For 14 crystals of space group P-3m1, the density, lattice parameter a and minimum direct gap were calculated with PBE+D3(BJ), using SIESTA, and are given below. The column of mean atomic mass was derived from the formulas alone.

| crystal | density (g/cm³) | a (Å) | mean atomic mass (u) | minimum direct gap (eV) |
|---|---|---|---|---|
| Ga2TeSe | 5.17 | 3.964 | 86.5 | 0.37 |
| Lu2SO2 | 8.95 | 3.704 | 82.8 | 3.33 |
| AlInCu2O4 | 5.75 | 3.081 | 41.6 | 1.19 |
| Mg2ZnO3 | 4.69 | 3.008 | 27.0 | 3.23 |
| La2SO2 | 5.78 | 4.050 | 68.4 | 3.42 |
| Na2CuBr3 | 4.18 | 4.043 | 58.2 | 1.76 |
| CaCd2Sb2 | 6.02 | 4.662 | 101.7 | 0.37 |
| Li2CuBr3 | 4.51 | 3.819 | 52.9 | 2.41 |
| CaCd2As2 | 5.82 | 4.395 | 82.9 | 0.41 |
| CaCd2P2 | 4.99 | 4.266 | 65.4 | 1.06 |
| CaMg2Bi2 | 5.71 | 4.736 | 101.3 | 0.61 |
| CuAg2Br3 | 6.52 | 3.876 | 86.5 | 0.44 |
| La2O3 | 6.61 | 3.936 | 65.2 | 3.99 |
| MgH2O2 | 2.47 | 3.167 | 11.7 | 4.54 |

In most cases, a larger minimum direct gap went with a lower mean atomic mass. La2SO2 and AlInCu2O4 went against this. With a minimum direct gap of 3.42 eV, La2SO2 exceeded AlInCu2O4, at 1.19 eV, yet the mean atomic mass of La2SO2 was 68.4 u and thus higher than the 41.6 u of AlInCu2O4. Another exception concerned Lu2SO2 and Na2CuBr3. Although Lu2SO2 had the larger minimum direct gap, at 3.33 eV against 1.76 eV, its mean atomic mass was higher, at 82.8 u against 58.2 u for Na2CuBr3.